Table of defect formation energy, maximum shift of a host atom and maximum gap near the Fermi level for point defects in crystals that contain phosphorus

Here we list 15 point defects in crystals that contain phosphorus together with their defect formation energy, maximum shift of a host atom and maximum gap near the Fermi level. The values are results of PBE calculations that we run in Quantum ESPRESSO 7.5.

| crystal | crystal structure | defect | defect formation energy (eV) | max. shift of a host atom (Å) | max. gap near the Fermi level (eV) |
|---|---|---|---|---|---|
| Al12Sb2AsP9 | Cm | P-on-Al antisite (site 8 of 8), cell of 24 atoms | 2.91 | 0.113 | 0.2 |
| GaIn5P6 | P3m1 | Ga interstitial, cell of 37 atoms | 2.21 | 0.098 | 0.3 |
| GaInAsP | R3m | Ga vacancy, cell of 27 atoms | 3.63 | 0.285 | 0.4 |
| CuP2 | P2_1/c | P vacancy (5-fold site), cell of 23 atoms | 2.06 | 0.637 | 0.4 |
| BaSr2P2O8 | R-3m | P vacancy, cell of 25 atoms | 13.04 | 1.760 | 0.5 |
| GaInP2 | R3m | Ga-on-In antisite, cell of 28 atoms | -0.47 | 0.146 | 0.6 |
| Al2SbP | P-4m2 | Sb-on-P antisite, cell of 32 atoms | 0.75 | 0.223 | 0.7 |
| AlIn2AsP2 | Imm2 | Al vacancy, cell of 29 atoms | 4.40 | 0.243 | 0.7 |
| Li5VP2O9 | I4/mcm | Li-on-P antisite, cell of 34 atoms | 4.80 | 0.629 | 0.8 |
| AlIn5P6 | P-4m2 | Al-on-In antisite (site 3 of 3), cell of 24 atoms | -0.72 | 0.155 | 0.8 |
| Al2Ga3P5 | R3m | Ga interstitial, cell of 31 atoms | 3.57 | 0.206 | 1.1 |
| AlIn2P3 | P3m1 | F interstitial, cell of 25 atoms | -2.33 | 0.329 | 1.1 |
| Al6P5N | P31m | N-on-P antisite (site 1 of 2), cell of 36 atoms | -0.39 | 0.343 | 1.5 |
| MgMo2P2O10 | P1 | P vacancy (site 1 of 2), cell of 29 atoms | 1.73 | 0.518 | 1.9 |
| B4PN3 | P-43m | P vacancy, cell of 63 atoms | 3.42 | 0.072 | 1.9 |

The P vacancy in BaSr2P2O8 shows the largest maximum shift of a host atom in the table, at 1.760 Å, while the P vacancy in B4PN3 has the smallest, at 0.072 Å. In this table, defect formation energy and maximum shift of a host atom show no clear relation. A mean maximum shift of a host atom of 0.969 Å holds for the 3 crystals that contain oxygen, against 0.237 Å for the remaining ones.